The table below lists the maximum gap near the Fermi level, change in volume per atom, distance to the site's neighbours and substitution energy of 9 point defects in crystals that contain tungsten, all calculated with PBE+D3(BJ) in GPAW 26.7.0.

| crystal | crystal structure | defect | max. gap near the Fermi level (eV) | change in volume (%) | mean distance to neighbours (Å) | substitution energy (eV) |
|---|---|---|---|---|---|---|
| WMo3Se8 | P-6m2 | Sc-doped, cell of 36 atoms | 0.31 | 1.208 | 2.62 | −0.10 |
| WMoSe2S2 | P3m1 | Nb-doped, cell of 24 atoms | 0.41 | −0.649 | 2.50 | −0.83 |
| WSe2 | P6_3/mmc | S-doped, cell of 24 atoms | 0.86 | −0.707 | 2.41 | −0.59 |
| W2TeSe3 | P3m1 | Ta-doped, cell of 24 atoms | 0.59 | 0.485 | 2.57 | −0.87 |
| WSeS | P-6m2 | As-doped, cell of 36 atoms | 0.32 | 0.045 | 2.54 | 2.12 |
| W2SeS3 | P3m1 | Cl-doped, cell of 24 atoms | 0.55 | −1.036 | 2.50 | 0.92 |
| W3MoS8 | Pmm2 | Br-doped, cell of 24 atoms | 0.56 | 0.909 | 2.63 | 1.94 |
| WMoTe2S2 | P-6m2 | Ta-doped, cell of 24 atoms | 0.40 | 0.248 | 2.47 | −1.34 |
| W4SeS7 | Cm | Cl-doped, cell of 24 atoms | 0.63 | −0.078 | 2.52 | 1.65 |

The change in volume per atom ranges from −1.036 % for Cl-doped W2SeS3 up to 1.208 % for Sc-doped WMo3Se8. As a general trend, a crystal with a larger distance to the site's neighbours tends to have a larger change in volume per atom too. Compare Cl-doped W4SeS7 with Ta-doped WMoTe2S2. The distance to the site's neighbours is 2.52 Å for Cl-doped W4SeS7 and 2.47 Å for Ta-doped WMoTe2S2, so Cl-doped W4SeS7 has the larger distance to the site's neighbours, but its change in volume per atom is smaller: −0.078 % against 0.248 %. If we separate out the 4 crystals that contain molybdenum, their mean change in volume per atom comes to 0.429 %, compared with −0.258 % for the rest.

The defects are neutral, and their energies refer to atoms exchanged with the pure elements.